Listed below are the density, minimum direct gap and volume per atom of 6 crystals that contain beryllium, as calculated with r2SCAN0 in VASP. Unlike the other columns, the mean atomic mass was not calculated but taken from the formula.

| crystal | density (g/cm³) | minimum direct gap (eV) | mean atomic mass (u) | volume per atom (Å³) |
|---|---|---|---|---|
| BeAg2SnS4 (I-42m) | 4.662 | 2.530 | 59 | 21.0 |
| MgBeCd2Te4 (P3m1) | 5.105 | 3.063 | 96 | 31.3 |
| MgBeHg2Te4 (P3m1) | 6.281 | 1.873 | 118 | 31.2 |
| HfBeAg2S4 (I-42m) | 5.213 | 3.985 | 66 | 21.2 |
| BeO (rock salt) | 3.558 | 12.374 | 13 | 5.8 |
| MgZn2BeTe4 (P3m1) | 4.997 | 3.641 | 84 | 28.0 |

- Of all entries, MgBeCd2Te4 has the largest volume per atom (31.3 Å³) and BeO the smallest (5.8 Å³).
- As a tendency, mean atomic mass and volume per atom rise together. Entries with a higher mean atomic mass generally show a larger volume per atom.
- Against this tendency, MgBeHg2Te4 has a higher mean atomic mass than MgBeCd2Te4 (118 u against 96 u) but a smaller volume per atom (31.2 Å³ against 31.3 Å³).
- The 3 crystals that contain tellurium have a mean volume per atom of 30.2 Å³. For the others, the mean is 16.0 Å³.

Whether every crystal listed here can actually be made is not something these calculations show, and some are known only on paper.